Heat capacity at 300 K and longitudinal speed of sound for a set of crystals that contain aluminium

Below are the heat capacity at 300 K and longitudinal speed of sound of 14 crystals that contain aluminium. They come from PET-OMAD-S calculations in UPET.

| crystal | structure | isobaric heat capacity at 300 K (J/(K·mol of atoms)) | longitudinal speed of sound (km/s) |
|---|---|---|---|
| Al3Pt5 | Cmmm | 23.9 | 4.50 |
| AlIn3Sb4 | P-4m2 | 23.9 | 3.64 |
| Al2NiCu | Heusler | 23.5 | 5.81 |
| AlPd | P2_13 | 23.3 | 5.54 |
| Ga3AlAs4 | P-43m | 23.1 | 4.83 |
| AlCl3 | R-3c | 23.0 | 5.59 |
| AlMo | Cmmm | 22.5 | 6.51 |
| Al2RuOs | P4/mmm | 22.5 | 5.78 |
| Al2NiOs | P4/mmm | 22.4 | 5.88 |
| Ba2NbAlO6 | Fm-3m | 20.3 | 6.71 |
| SrAlSiH | P3m1 | 18.7 | 5.71 |
| AlCuO2 | R-3m | 18.0 | 7.42 |
| TaAl2B6 | R-3m | 16.2 | 7.97 |
| AlB3N4 | Cm | 11.2 | 13.07 |

A trend links the two properties. When the heat capacity at 300 K is higher, the longitudinal speed of sound is usually lower. AlMo and SrAlSiH go against this trend. The heat capacity at 300 K of AlMo is higher (22.5 J/(K·mol of atoms) against 18.7 J/(K·mol of atoms)). Yet its longitudinal speed of sound is higher: 6.51 km/s against 5.71 km/s.